# Young's modulus, elastic constant C44 and elastic constant C12 of crystals that contain zinc

Listed here are 10 crystals that contain zinc, each with its Young's modulus, elastic constant C44 and elastic constant C12 as calculated in MACE 0.3.16 at the MACE-MPA-0 level.

| crystal | structure | Young's modulus (GPa) | C44 (GPa) | C12 (GPa) |
|---|---|---|---|---|
| ZnCoRuGe | F-43m | 177.7 | 71.32 | 151 |
| MgHf2ZnO6 | R3 | 144.0 | 40.90 | 132 |
| Zn12WMo | R-3m | 161.5 | 55.51 | 90 |
| MgZnAl4S8 | F-43m | 105.6 | 57.44 | 75 |
| Zn2SeO | P3m1 | 45.4 | 19.00 | 71 |
| ZnS | wurtzite | 80.4 | 26.19 | 54 |
| MgZn4SeS4 | R3m | 71.8 | 23.09 | 50 |
| ZnCuTeS | R3m | 40.7 | 14.08 | 41 |
| Mg2Zn2Te3Se | R3m | 43.9 | 14.27 | 31 |
| Li6ZnCl8 | Fm-3m | 44.4 | 21.21 | 23 |

Of all the crystals in the table, ZnCoRuGe has the highest Young's modulus at 177.7 GPa, while ZnCuTeS has the lowest at 40.7 GPa. Sorting the table by Young's modulus shows the elastic constant C44 mostly rising with it, so crystals with a higher Young's modulus usually have a higher elastic constant C44.

MgHf2ZnO6 and MgZnAl4S8 break the pattern: MgHf2ZnO6 has the higher Young's modulus of the two (144.0 GPa versus 105.6 GPa), and still its elastic constant C44 (40.90 GPa) is lower than that of MgZnAl4S8 (57.44 GPa). Taken as a group, the 3 crystals that contain selenium have a mean Young's modulus of 53.7 GPa, the others one of 107.8 GPa.